# Debye temperature, elastic constant C44 and minimum optical phonon frequency calculated for crystals of space group R3m that contain tellurium

Here we turn to 9 crystals of space group R3m that contain tellurium, whose Debye temperature, elastic constant C44 and minimum optical phonon frequency were calculated with Stillinger-Weber. All calculations were made in LAMMPS, and the table below sets out the results.

```
crystal	elastic Debye temperature (K)	C44 (GPa)	min. optical phonon at Γ (cm⁻¹)
Zn5Hg2TeS6	286.3	25	29
Cd5TeSeS3	272.1	30	42
Cd2TeS	235.4	26	72
ZnCdTe2	198.9	17	54
ZnCd4Te5	192.2	17	28
Zn2Hg6Te6SeS	158.6	15	39
CdHg6Te4Se3	154.8	15	18
Hg5Te4S	146.3	14	22
Hg5Te4Se	142.7	14	22
```

Of all the crystals in the table, Cd2TeS has the highest minimum optical phonon frequency, 72 cm⁻¹, and CdHg6Te4Se3 the lowest, 18 cm⁻¹. Crystals with a higher minimum optical phonon frequency tend to have a higher elastic constant C44 as well, though the rule is not without exceptions. Compare Zn2Hg6Te6SeS with ZnCd4Te5. The minimum optical phonon frequency is 39 cm⁻¹ for Zn2Hg6Te6SeS and 28 cm⁻¹ for ZnCd4Te5, so that of Zn2Hg6Te6SeS is higher. Even so, the elastic constant C44 of Zn2Hg6Te6SeS, 15 GPa, is lower than that of ZnCd4Te5, 17 GPa. If we separate the 5 crystals that contain mercury from the rest, the mean minimum optical phonon frequency is 26 cm⁻¹ in the first group and 49 cm⁻¹ in the second. Whether all of these crystals can be made is not something a calculation of this kind can show, and some are known only on paper.